This table collects calculated minimum direct gaps for 7 crystals that contain phosphorus. The calculations used PBEsol and were carried out in SIESTA. The calculations use geometries relaxed earlier with r2SCAN. Mean atomic masses are taken from the chemical formulas, not from the calculations.

```
crystal    structure  mean atomic mass (u)  minimum direct gap (eV)
NaSnP         P6_3mc                    58                      1.0
AlGaIn2P4         Cm                    56                      1.2
In2B3P2N3         Cm                    37                      0.9
Li3PO4          Pnma                    14                      5.9
TaNbP2O10         Pm                    35                      1.9
NaP3H2O9         P-1                    17                      5.6
Al5GaP6        P-4m2                    33                      1.4
```

In general, a higher mean atomic mass goes with a smaller minimum direct gap in this table. Compare NaSnP and In2B3P2N3: the mean atomic mass is 58 u for NaSnP and 37 u for In2B3P2N3, so NaSnP has the higher mean atomic mass. Its minimum direct gap is nevertheless larger, at 1.0 eV against 0.9 eV. Not every crystal here is known to be makeable. Some exist only on paper, and calculations of this kind do not settle the question.